## Table of distance to the site's neighbours and change in volume per atom for point defects in crystals that contain magnesium

This table gathers calculated distance to the site's neighbours and change in volume per atom for 15 point defects in crystals that contain magnesium. The calculations were done in GPAW 26.7.0 with PBEsol.

```
crystal      crystal structure                                           defect  mean distance to neighbours (Å)  change in volume (%)
MgGaAu                   P-62m                                         16.7% In                           2.8551                   4.3
MgCd4Te2Se3                 Cm                       Ga-doped, cell of 30 atoms                           2.6048                  −0.2
Mg2ZnCdO4                 P3m1                                         6.25% Cl                           2.3829                   4.3
CsMgF3        cubic perovskite                                         12.5% In                           2.2879                   3.9
MgSe2                 P6_3/mmc                        P-doped, cell of 24 atoms                           2.2628                  −1.0
MgSe               zinc blende                                         12.5% Al                           2.5003                   0.2
MgZnSe2                 P6_3mc                                           25% Sb                           2.8899                   2.6
MgNiH2                  P4/mmm    25% Zn, +1% biaxial strain in the (001) plane                           1.8767                   5.7
MgGa3                 P6_3/mmc                       Pb-doped, cell of 24 atoms                           3.1064                   3.6
MgAuSb                   I-4m2    25% Sn, −2% biaxial strain in the (001) plane                           2.7561                  −1.0
MgAl3                     Cmmm                       Sn-doped, cell of 32 atoms                           2.9635                   0.8
Mg                         hcp                                         6.25% Si                           3.0772                  −3.4
MgSc2Ga2                P4/mbm                                         12.5% Cd                           2.8814                   1.8
MgCu2                     R-3m  25% Fe, −1.5% biaxial strain in the (111) plane                           2.4678                   0.1
MgCdO2                   P-4m2                       In-doped, cell of 32 atoms                           2.0876                   2.1
```

The distance to the site's neighbours spans from 1.8767 Å for MgNiH2 with 25% Zn to 3.1064 Å for Pb-doped MgGa3. For these crystals, the distance to the site's neighbours and the change in volume per atom seem to vary independently of each other.

Compare Pb-doped MgGa3 and Mg with 6.25% Si. Their distances to the site's neighbours are close, at 3.1064 Å and 3.0772 Å, while the change in volume per atom is 3.6 % for Pb-doped MgGa3 and −3.4 % for Mg with 6.25% Si. Averaged over the 3 crystals that contain gallium, the distance to the site's neighbours is 2.9476 Å. For the rest it is 2.5131 Å.